Effective electron mass, effective hole mass and density for a set of crystals that contain silver

The following 14 crystals that contain silver were calculated with PBEsol, using VASP. For each crystal the table shows the effective electron mass, effective hole mass and density.

```
crystal,electron mass (mₑ),hole mass (mₑ),density (g/cm³)
Na3AgS2 (Ibam),0.385,1.243,2.9
Rb2AgBiCl6 (Fm-3m),0.366,0.381,3.9
Na2LuAgI6 (Fm-3m),0.328,0.448,4.6
Na2Al3AgO6 (C2/m),0.368,1.058,4.6
V2AgHO6 (R3),1.670,1.602,4.9
Ca2AgAu3Si2S8 (P2),0.302,0.454,5.2
Ag2PtCl6 (Fm-3m),0.484,1.587,5.2
Zn4AlGaAg2Se8 (Amm2),0.084,0.224,5.4
AlGaAg2Se4 (I-4),0.085,0.217,5.4
Zr2Zn2Cu3AgSe8 (C2),0.608,0.792,5.6
Ag6BiPS6 (R3),0.410,0.712,6.1
AlCdAgHgTe4 (I-4),0.050,0.195,6.2
BeAgN (P2_1/c),0.414,0.716,6.3
Ba2CuAg3O4 (C2/m),1.251,0.704,6.9
```

Crystals with a larger effective electron mass mostly have a larger effective hole mass as well, though this is a tendency and not a strict rule. The trend does not hold for Ba2CuAg3O4 and Na3AgS2. The effective electron mass is 1.251 mₑ for Ba2CuAg3O4 and 0.385 mₑ for Na3AgS2, while the effective hole mass is 0.704 mₑ and 1.243 mₑ respectively, so the effective hole mass of Ba2CuAg3O4 is smaller. Compare Rb2AgBiCl6 and Na2Al3AgO6. Their effective electron masses are almost equal, 0.366 mₑ and 0.368 mₑ, while the effective hole mass is 0.381 mₑ for Rb2AgBiCl6 and 1.058 mₑ for Na2Al3AgO6.